## Calculated linear thermal expansion coefficient at 300 K and elastic constant C13 of crystals of two elements

This table holds the linear thermal expansion coefficient at 300 K and elastic constant C13 for 10 crystals of two elements. None of it is measured: the numbers were computed with PET-OMAD-S, using UPET.

```json
[
  {"crystal": "Al5W (P6_322)", "linear thermal expansion at 300 K (×10⁻⁶/K)": 11.18, "C13 (GPa)": 83},
  {"crystal": "VP (NiAs type)", "linear thermal expansion at 300 K (×10⁻⁶/K)": 8.29, "C13 (GPa)": 141},
  {"crystal": "VPt (P4/mmm)", "linear thermal expansion at 300 K (×10⁻⁶/K)": 7.91, "C13 (GPa)": 160},
  {"crystal": "TaW2 (I4/mmm)", "linear thermal expansion at 300 K (×10⁻⁶/K)": 5.29, "C13 (GPa)": 189},
  {"crystal": "MgO (P4_2/mnm)", "linear thermal expansion at 300 K (×10⁻⁶/K)": 4.63, "C13 (GPa)": 96},
  {"crystal": "NiTe (NiAs type)", "linear thermal expansion at 300 K (×10⁻⁶/K)": 15.45, "C13 (GPa)": 82},
  {"crystal": "VSi2 (P6_222)", "linear thermal expansion at 300 K (×10⁻⁶/K)": 8.12, "C13 (GPa)": 90},
  {"crystal": "YTe (WC type)", "linear thermal expansion at 300 K (×10⁻⁶/K)": 10.47, "C13 (GPa)": 49},
  {"crystal": "NbMo3 (P4/mmm)", "linear thermal expansion at 300 K (×10⁻⁶/K)": 5.43, "C13 (GPa)": 153},
  {"crystal": "PtBi (NiAs type)", "linear thermal expansion at 300 K (×10⁻⁶/K)": 10.62, "C13 (GPa)": 80}
]
```

The highest elastic constant C13 belongs to TaW2, with 189 GPa, and the lowest elastic constant C13 to YTe, with 49 GPa. The linear thermal expansion coefficient at 300 K and the elastic constant C13 mostly move in opposite directions here, with a few crystals out of step. An exception to watch for is VPt. Its linear thermal expansion coefficient at 300 K of 7.91 ×10⁻⁶/K is above the 4.63 ×10⁻⁶/K of MgO, and still its elastic constant C13 (160 GPa) is higher than that of MgO (96 GPa). Al5W and YTe likewise do not follow the tendency. Although Al5W has the larger linear thermal expansion coefficient at 300 K of the two (11.18 ×10⁻⁶/K versus 10.47 ×10⁻⁶/K), Al5W has a higher elastic constant C13, with 83 GPa versus 49 GPa for YTe.